Screening of elemental crystals by density and volume per atom

This table brings together the density and volume per atom of 16 elemental crystals. The numbers come from calculations with PBE+D3(BJ) in the unnamed code.

```
crystal        density (g/cm³)  volume per atom (Å³)
Rb (C2/c)                  1.6                 90.26
F (P-1)                    1.7                 18.08
Mg (fcc)                   1.8                 21.84
C (P-1)                    2.2                  9.12
C (graphite)               2.2                  8.85
Sr (P6_3/mmc)              2.8                 52.27
Al (C222_1)                2.8                 15.85
Ti (fcc)                   4.8                 16.45
Se (P3_121)                5.4                 24.49
Ga (P6_3/mmc)              6.4                 17.98
Te (R-3m)                  6.8                 31.37
Cu (P6_3/mmc)              9.3                 11.32
Rh (fcc)                  12.5                 13.65
Hg (I4/mmm)               13.1                 25.51
Hg (C2/m)                 13.1                 25.43
Hg (R-3m)                 13.3                 25.08
```

There is no clear link between the density and the volume per atom in these results. Mean atomic mass in u, divided by volume per atom in Å³ and multiplied by 1.6605, gives the density in g/cm³. At the top of the range, the volume per atom of Rb is largest, at 90.26 Å³. At the bottom sits C (graphite), with 8.85 Å³.